# Calculated shear modulus, elastic constant C12 and maximum zone-centre phonon frequency without LO shift for crystals that contain cobalt

We calculated the shear modulus, elastic constant C12 and maximum zone-centre phonon frequency without LO shift of 12 crystals that contain cobalt with PET-OMat-S, using UPET. The table shows the results.

\begin{tabular}{lrrr}
\hline
crystal & shear modulus (GPa) & C12 (GPa) & max. phonon at Γ, no LO shift (cm⁻¹) \\
\hline
Co3Au3O8 (R32) & 26.7 & 85.4 & 620 \\
Ti5Al10Co (P4mm) & 71.8 & 76.5 & 372 \\
Fe4CoPt5 (P4/mmm) & 140.4 & 45.6 & 291 \\
MnFe7CoNi5 (P4mm) & 80.8 & 6.9 & 283 \\
Co3Ni2W2 (I4mm) & 80.3 & 113.2 & 259 \\
Co2NiRu3 (P-3m1) & 43.2 & 222.2 & 254 \\
Co2NiPt (I4/mmm) & 94.4 & 148.5 & 241 \\
Co3Pd (Cu3Au type) & 88.0 & 132.5 & 236 \\
Ta2CoMo (Heusler) & 83.9 & 145.9 & 229 \\
Co2NiIrGe4 (P4/mmm) & 9.8 & 91.6 & 223 \\
Co2Pd5Pt (P4/mmm) & 66.6 & 128.9 & 212 \\
Ta8Co (I4/mmm) & 48.9 & 152.7 & 167 \\
\hline
\end{tabular}

For these crystals, knowing the shear modulus says little about the maximum zone-centre phonon frequency without LO shift. The shear modulus ranges from 9.8 GPa for Co2NiIrGe4 to 140.4 GPa for Fe4CoPt5.